Here are the calculated ionisation energy, band gap and electron affinity for 10 films that contain cadmium, obtained with HSEsol in VASP. The structures used here were relaxed beforehand with PBEsol.

\begin{tabular}{lrrrrr}
\hline
crystal & crystal structure & film & ionisation energy (eV) & band gap (eV) & electron affinity (eV) \\
\hline
Cd2HgTe2Se(11-20) & P3m1 & 6.7 Å & 5.8 & 1.94 & 3.829 \\
HgCdTe2(100) & Pmn2\_1 & 4.6 Å & 5.9 & 2.60 & 3.287 \\
CdHg2Te3(11-20) & P3m1 & 9.2 Å & 5.5 & 1.45 & 4.071 \\
Cd2HgSeS2(11-20) & P3m1 & 8.4 Å & 6.3 & 2.06 & 4.283 \\
SrCd2As2(0001) & P-3m1 & 14.7 Å & 4.6 & 0.97 & 3.601 \\
CdPbTeSe(11-20) & P3m1 & 9.2 Å & 5.2 & 1.90 & 3.347 \\
ZnCdHgTe3(11-20) & P3m1 & 9.0 Å & 5.7 & 1.88 & 3.778 \\
ZnCdTeSe(11-20) & P3m1 & 8.5 Å & 6.0 & 2.38 & 3.643 \\
Cd3TeSe2(11-20) & P3m1 & 8.8 Å & 6.1 & 2.12 & 4.014 \\
CdHgSeS(11-20) & R3m & 4.2 Å & 6.2 & 2.39 & 3.817 \\
\hline
\end{tabular}

The ionisation energy is highest for Cd2HgSeS2(11-20) (6.3 eV) and lowest for SrCd2As2(0001) (4.6 eV). There is a tendency for the ionisation energy to be higher in crystals whose band gap is larger. Compare HgCdTe2(100) with Cd2HgSeS2(11-20): band gap 2.60 eV against 2.06 eV, ionisation energy 5.9 eV against 6.3 eV. The band gap of HgCdTe2(100) is larger, and still its ionisation energy is lower. Averaged over the 6 crystals that contain selenium, the ionisation energy is 5.9 eV, against 5.4 eV for the rest.